### Computed values for crystals that contain carbon: formation energy, volume per atom and density

The table covers 10 crystals that contain carbon. Its columns give the formation energy, volume per atom and density, as calculated with optB88-vdW in SIESTA.

| crystal | structure | formation energy (eV/atom) | volume per atom (Å³) | density (g/cm³) |
|---|---|---|---|---|
| Zr2Hf2C3N | R-3m | -1.3933 | 12.689 | 9.6 |
| TaNb4C5 | C2/m | -0.6902 | 11.353 | 9.0 |
| Zr2Hf2PC3 | R-3m | -1.1438 | 14.193 | 8.9 |
| GePb4C3 | P3m1 | 1.2331 | 23.180 | 8.4 |
| GePbCO | P3m1 | -0.0639 | 17.039 | 7.5 |
| SnC | P3m1 | 1.1936 | 17.558 | 6.2 |
| SnCO4 | C2 | -1.2587 | 10.922 | 4.9 |
| Ti2SiCN2 | P3m1 | -1.2473 | 9.387 | 4.8 |
| Si3Ge4Sn2C | Cm | 0.2536 | 22.308 | 4.6 |
| SrC2 | I4/mmm | -0.1963 | 19.090 | 3.2 |

The smallest volume per atom is found for Ti2SiCN2, with 9.387 Å³. The largest is found for GePb4C3, with 23.180 Å³. The table shows a tendency. The higher the formation energy, the larger the volume per atom, in most cases. Ti2SiCN2 goes against this tendency when set beside Zr2Hf2C3N. Its formation energy is higher (-1.2473 eV/atom against -1.3933 eV/atom). Its volume per atom is smaller (9.387 Å³ against 12.689 Å³). The mean volume per atom is 20.842 Å³ for the 3 crystals that contain germanium. It is 13.599 Å³ for the rest.